Formation energy, lattice parameter c and volume per atom computed for a set of crystals of space group P4/mmm that contain sulfur

We report the formation energy, lattice parameter c and volume per atom of 7 crystals of space group P4/mmm that contain sulfur. All values were computed with PBE+D3 in CP2K.

```
crystal  formation energy (eV/atom)  c (Å)  volume per atom (Å³)
BaSiSO2                       -1.69  4.530                 14.73
BaSnSO2                       -1.59  5.059                 18.59
BaGeSO2                       -1.46  4.726                 16.51
BaPbSO2                       -1.31  5.258                 20.96
Zn4P2S                        -0.07  4.950                 17.73
Zn4As2S                       -0.05  5.093                 19.32
Zn4Bi2S                        0.20  5.498                 24.65
```

Among these crystals, the formation energy is highest for Zn4Bi2S (0.20 eV/atom). It is lowest for BaSiSO2 (-1.69 eV/atom). In most cases, the crystals with a larger lattice parameter c also have a higher formation energy.

An exception appears for BaSnSO2 and BaGeSO2. Their lattice parameters c are 5.059 Å and 4.726 Å, so the lattice parameter c of BaSnSO2 is larger. Their formation energies are -1.59 eV/atom and -1.46 eV/atom, so the formation energy of BaSnSO2 is lower. The lattice parameter c barely separates BaSnSO2 (5.059 Å) from Zn4As2S (5.093 Å). The formation energy does, with -1.59 eV/atom against -0.05 eV/atom. Moving one element down its group gives BaSiSO2 -1.69 eV/atom, BaGeSO2 -1.46 eV/atom, BaSnSO2 -1.59 eV/atom, BaPbSO2 -1.31 eV/atom. The formation energy is not monotonic along this series. For the 4 crystals that contain oxygen, the formation energy averages -1.51 eV/atom. For the others, it averages 0.03 eV/atom.